We calculated the band gap and mean nearest-neighbour distance of 10 films with (11-20) faces that contain nitrogen with PBEsol in GPAW. The results are collected in the table.

\begin{tabular}{lrrrr}
\hline
crystal & crystal structure & film & band gap (eV) & mean nearest-neighbour distance (Å) \\
\hline
Sc5In5P4N6(11-20) & – & 8 Å, P at the surface & 0.00 & 2.26 \\
In2PN(11-20) & P3m1 & 7.6 Å & 0.66 & 2.20 \\
NbN(11-20) & WC type & 5.9 Å & 0.00 & 2.10 \\
ScAlInN3(11-20) & P3m1 & 4.7 Å & 0.00 & 2.09 \\
MgGeN2(11-20) & R-3m & 8.9 Å & 0.63 & 1.99 \\
Al3AsN2(11-20) & P3m1 & 6.5 Å & 0.48 & 1.95 \\
ZnSnN2(11-20) & P3m1 & 3.4 Å & 0.86 & 1.93 \\
InAlN2(11-20) & P3m1 & 9.9 Å & 1.03 & 1.92 \\
AlBSbN(11-20) & P3m1 & 3.4 Å & 1.71 & 1.72 \\
AlBN2(11-20) & P3m1 & 8.6 Å & 2.74 & 1.59 \\
\hline
\end{tabular}

Sc5In5P4N6(11-20) shows the largest mean nearest-neighbour distance in the table, 2.26 Å, while AlBN2(11-20) shows the smallest, 1.59 Å. The mean nearest-neighbour distance and the band gap tend to run in opposite directions: a larger mean nearest-neighbour distance usually comes with a smaller band gap. In2PN(11-20) does not follow this tendency: its mean nearest-neighbour distance is larger than that of ScAlInN3(11-20) (2.20 Å compared with 2.09 Å), yet its band gap is larger (0.66 eV compared with 0.00 eV).